Values of elastic constant C13, Poisson's ratio and elastic constant C11 for crystals that contain antimony

The table lists the elastic constant C13, Poisson's ratio and elastic constant C11 of 10 crystals that contain antimony, calculated with PBEsol in VASP.

```
crystal      structure  C13 (GPa)  Poisson's ratio  C11 (GPa)
GaB2SbP2          P3m1         44            0.206     213.59
Sb4C3             R-3m         20            0.237     173.73
Al2GaSbP2        I-4m2         54            0.270     133.44
Ga4SbAs2P        P-42m         48            0.247     106.50
AlGa2Sb3          P3m1         27            0.258      98.34
ZnAlSbSe           R3m         32            0.287      93.76
Ga2InSb3         I-4m2         36            0.272      86.06
CaCd2Sb2         P-3m1         26            0.314      83.11
AlGa2In2Sb5        R3m         27            0.281      82.76
Sn2SbCl          P-6m2         36            0.359      54.73
```

Where the Poisson's ratio is higher, the elastic constant C11 is mostly lower. The tendency does not hold for Al2GaSbP2 and Ga4SbAs2P: the Poisson's ratio of Al2GaSbP2 is higher (0.270 against 0.247), but its elastic constant C11, 133.44 GPa, is higher than that of Ga4SbAs2P, 106.50 GPa. Among the crystals, 3 contain phosphorus. Their mean Poisson's ratio is 0.241, that of the others 0.287.

Such calculations leave open whether each crystal here can actually be made, and a few are known only on paper.